# Calculated maximum atomic orbital moment and maximum atomic spin moment of crystals that contain iron

The table below lists the maximum atomic orbital moment and maximum atomic spin moment of 12 crystals that contain iron, calculated with PBEsol+SOC in VASP 6.6.1. The crystal structures were relaxed beforehand with another method, PBEsol.

```
crystal,structure,max. orbital moment of an atom (μB),max. spin moment of an atom (μB)
FeNi3,Cu3Au type,0.06,2.8
FeNi4Pd,P-3m1,0.06,2.5
FeNi,P4/mmm,0.05,2.5
FeTe,rock salt,0.17,2.5
FeCo5,P-62m,0.08,2.4
MnFe2Co,P4/mmm,0.07,2.3
Fe6Ge2C,P-62m,0.06,2.2
FeMo,CsCl type,0.05,1.8
MnFe,CsCl type,0.03,1.6
FeGe,P6/mmm,0.04,1.3
FeCo3B4,Pm,0.01,0.8
Fe4Se3S3,R32,0.03,0.6
```

Start with the extremes: the maximum atomic spin moment is largest for FeNi3, at 2.8 μB, and smallest for Fe4Se3S3, at 0.6 μB. Where the maximum atomic spin moment is larger, the maximum atomic orbital moment is usually larger too.

FeCo5 and FeNi3 break the rule: FeNi3 has a larger maximum atomic spin moment (2.8 μB against 2.4 μB) and still a smaller maximum atomic orbital moment (0.06 μB against 0.08 μB). The same happens with FeNi and MnFe2Co: the maximum atomic spin moment of FeNi is larger (2.5 μB against 2.3 μB), but its maximum atomic orbital moment of 0.05 μB is smaller than the 0.07 μB of MnFe2Co. Averaged over the 3 crystals that contain nickel, the maximum atomic spin moment is 2.6 μB. The remaining crystals average 1.7 μB.